**Calculated density and volume per atom for crystals of space group P6_3mc that contain germanium**

The table below gives the density and volume per atom of 6 crystals of space group P6_3mc that contain germanium, calculated with r2SCAN+rVV10 in the unnamed plane-wave code. The mean atomic mass listed here requires no calculation beyond averaging the atomic masses in the formula.

```
crystal  density (g/cm³)  volume per atom (Å³)  mean atomic mass (u)
TaNiGe             12.17                14.204                104.09
HfNiGe             11.18                15.339                103.27
NbNiGe              8.67                14.313                 74.74
ZrNiGe              7.83                15.726                 74.18
HfGeO4              3.47                25.097                 52.52
SiGeO4              2.44                18.653                 27.45
```

Of the crystals listed, HfGeO4 has the largest volume per atom, at 25.097 Å³, and TaNiGe the smallest volume per atom, at 14.204 Å³. As a rule, though not without exceptions, the crystals with a higher mean atomic mass are those with a smaller volume per atom. One departure from the trend involves HfNiGe and NbNiGe. The mean atomic mass is 103.27 u for HfNiGe and 74.74 u for NbNiGe, whereas the volume per atom is 15.339 Å³ and 14.313 Å³ respectively, so the volume per atom of HfNiGe is larger despite its higher mean atomic mass.